For 12 crystals of space group Pm, the lattice parameter b, lattice parameter a, density and formation energy were computed with PBE+D3 in CP2K, and the results appear in the table.

```
crystal          b (Å)  a (Å)  density (g/cm³)  formation energy (eV/atom)
Zn2Hg2SeS3      4.0032   6.75              6.3                      −0.489
InBiSb6Te12     4.3553   7.55              6.5                      −0.170
Bi2Sb2TeSe2S3   4.0964   7.09              6.3                      −0.269
Si2Ge3Pb2C      4.0166   5.79              6.2                       0.420
AlGaSbP         4.1286   7.14              4.2                      −0.279
Al3InSb2P2      4.1546   6.83              4.0                      −0.279
Al3GaSb2As2     4.2128   7.28              4.3                      −0.289
Al3GaAs2P2      3.9587   6.85              3.4                      −0.527
AlGa2InSb2As2   4.2847   7.43              5.0                      −0.247
AlIn5Sb4N2      4.1742   7.45              5.8                       0.075
Bi4Sb4Te3Se3S6  4.1185   7.12              6.3                      −0.255
AlIn7AsP7       4.1727   7.23              4.5                      −0.303
```

Among these crystals, InBiSb6Te12 had the largest lattice parameter b, at 4.3553 Å, and Al3GaAs2P2 the smallest, at 3.9587 Å. The lattice parameter b and the lattice parameter a tended to go up together in this table. One exception was Si2Ge3Pb2C compared with Al3GaAs2P2. Its lattice parameter b was larger, at 4.0166 Å versus 3.9587 Å, but its lattice parameter a, at 5.79 Å, was smaller than the 6.85 Å of Al3GaAs2P2. Al3InSb2P2 and Bi2Sb2TeSe2S3 likewise went against the trend. With 4.1546 Å, Al3InSb2P2 had a larger lattice parameter b than Bi2Sb2TeSe2S3 with 4.0964 Å, while the lattice parameter a of Al3InSb2P2, 6.83 Å, was smaller than that of Bi2Sb2TeSe2S3, 7.09 Å. The 8 crystals that contain antimony had a mean lattice parameter b of 4.1906 Å, the rest one of 4.0378 Å.